This table holds calculated ionisation energy and electron affinity for 10 films with (10-10) faces that contain nitrogen. The method was PBEsol, and the program was VASP.

| crystal | crystal structure | film | ionisation energy (eV) | electron affinity (eV) |
|---|---|---|---|---|
| ScGaN2(10-10) | R-3m | 4.5 Å | 3.05 | 3.0 |
| Sc2Al3GaN6(10-10) | – | 9 Å, Sc at the surface | 3.86 | 1.7 |
| InB3N4(10-10) | – | 9 Å, In at the surface | 4.42 | 4.4 |
| Al5GaN6(10-10) | P31m | 4.7 Å | 5.46 | 3.5 |
| Sc2InN3(10-10) | P-3m1 | 5.6 Å | 3.95 | 3.5 |
| Al2GaB3N6(10-10) | P31m | 4.3 Å | 5.00 | 3.2 |
| Li3N(10-10) | P6/mmm | 12.5 Å | 2.82 | 1.9 |
| Ti2InN3(10-10) | P-3m1 | 5.3 Å | 5.55 | 4.7 |
| Sc4Al2Ga3N9(10-10) | – | 8 Å, Al at the surface | 5.29 | 4.6 |
| Al2InN3(10-10) | – | 8 Å, In at the surface | 4.81 | 4.3 |

A higher ionisation energy usually goes with a larger electron affinity in this table. The trend fails for Al5GaN6(10-10) against InB3N4(10-10). Ionisation energy: 5.46 eV and 4.42 eV. Electron affinity: 3.5 eV and 4.4 eV. The electron affinity of Al5GaN6(10-10) is smaller despite the higher ionisation energy. The ionisation energy is highest for Ti2InN3(10-10) and lowest for Li3N(10-10). The two values are 5.55 eV and 2.82 eV. Split the table by whether the crystals contain aluminium. The 5 that do have a mean ionisation energy of 4.88 eV. The others have 3.96 eV.